Below are 9 point defects in crystals that contain cadmium. For each, the table gives distance to the site's neighbours and change in volume per atom as calculated with PBEsol in GPAW.

```
crystal     crystal structure                      defect  mean distance to neighbours (Å)  change in volume (%)
CdCuO2                   P3m1                      25% Fe                            1.989                 1.256
Cd4SeS3                 P-43m  Li-doped, cell of 32 atoms                            2.444                -1.430
Cd2TeS                   P3m1                    5.56% Al                            2.534                -0.160
Cd4Te3Se                  R3m  Hg-doped, cell of 32 atoms                            2.753                 0.202
MgCd4Te4Se                 Cm                      25% Sb                            2.781                -0.570
CdCu2SiSe4                I-4  Tl-doped, cell of 32 atoms                            2.795                 1.544
CdHgTeSe                 P3m1                      25% Cl                            2.898                 2.592
Cd3HgTe3S                  Pm   I-doped, cell of 32 atoms                            3.022                 1.390
CdHg2Te3                 Imm2  Bi-doped, cell of 30 atoms                            3.026                 2.434
```

The change in volume per atom follows the distance to the site's neighbours in most cases. A larger distance to the site's neighbours tends to mean a larger change in volume per atom. An example that breaks the trend is MgCd4Te4Se with 25% Sb, whose distance to the site's neighbours of 2.781 Å is larger than the 1.989 Å of CdCuO2 with 25% Fe, but whose change in volume per atom of -0.570 % is smaller than the 1.256 % of CdCuO2 with 25% Fe. The 3 crystals that contain mercury have a mean distance to the site's neighbours of 2.982 Å. The others have a mean distance to the site's neighbours of 2.549 Å. The largest distance to the site's neighbours is that of Bi-doped CdHg2Te3, at 3.026 Å. The smallest distance to the site's neighbours is that of CdCuO2 with 25% Fe, at 1.989 Å.